## Volume per atom, Young's modulus, bulk modulus and minimum optical phonon frequency of crystals of space group Pmm2

Listed: volume per atom, Young's modulus, bulk modulus and minimum optical phonon frequency of 10 crystals of space group Pmm2, computed with MACE-MPA-0 in MACE.

```
crystal      volume per atom (Å³)  Young's modulus (GPa)  bulk modulus (GPa)  min. optical phonon at Γ (cm⁻¹)
Ru5Re3                       14.3                 460.98              357.76                            86.14
TaPtIrW                      15.7                 305.62              299.54                            56.31
Ni3Ir                        12.0                 264.66              241.51                           112.87
MnFe2Co3Ni6                  11.3                 242.62              183.76                           109.35
Pd5Re3                       15.0                 220.66              222.99                            58.33
AlNiCuRh                     12.7                 156.91              162.69                           116.53
Cu3Ir                        12.7                 150.40              176.38                            87.42
Cu5AgSn2                     15.3                  77.02               94.25                            76.59
ZnCdSeS                      24.8                  52.31               52.10                            57.39
CaCdAsI                      38.4                  13.16               23.80                            15.21
```

Of all entries, CaCdAsI has the largest volume per atom (38.4 Å³) and MnFe2Co3Ni6 the smallest (11.3 Å³). A tendency is seen: as the minimum optical phonon frequency rises, the volume per atom mostly falls. The trend is not followed by AlNiCuRh and MnFe2Co3Ni6. The minimum optical phonon frequency of AlNiCuRh is higher (116.53 cm⁻¹, against 109.35 cm⁻¹ for MnFe2Co3Ni6), while the volume per atom of AlNiCuRh, at 12.7 Å³, is larger than the 11.3 Å³ of MnFe2Co3Ni6. Averaged over the 3 crystals that contain nickel, the volume per atom is 12.0 Å³. Over the remaining crystals it is 19.5 Å³. Calculations of this kind do not show whether all of these crystals can be made. Some exist only on paper.